Crystals of two elements: minimum direct gaps

Calculated values of minimum direct gaps follow for 8 crystals of two elements. Method: r2SCAN+D4. Program: VASP. Note on the mass column: it is taken from the formula and was not calculated.

| crystal | structure | minimum direct gap (eV) | mean atomic mass (u) |
|---|---|---|---|
| HgTe | P3_121 | 0.923 | 164 |
| Sb2Te3 | R-3m | 0.329 | 125 |
| InTe | R3m | 0.760 | 121 |
| CdAs2 | I4_122 | 1.173 | 87 |
| LuF3 | ReO3 type | 6.633 | 58 |
| Li2Se | antifluorite | 4.243 | 31 |
| MgF2 | CdI2 type | 7.882 | 21 |
| LiH | rock salt | 3.652 | 4 |

MgF2 has the largest minimum direct gap in the table, at 7.882 eV. Sb2Te3 has the smallest, at 0.329 eV. The trend is negative. Crystals whose mean atomic mass is higher usually show a smaller minimum direct gap.

Compare LuF3 and LiH. Mean atomic mass: 58 u and 4 u. Minimum direct gap: 6.633 eV and 3.652 eV. So LuF3 has the higher mean atomic mass but the larger minimum direct gap. For crystals that contain tellurium (3 of them), the average minimum direct gap is 0.671 eV. For the others it is 4.717 eV.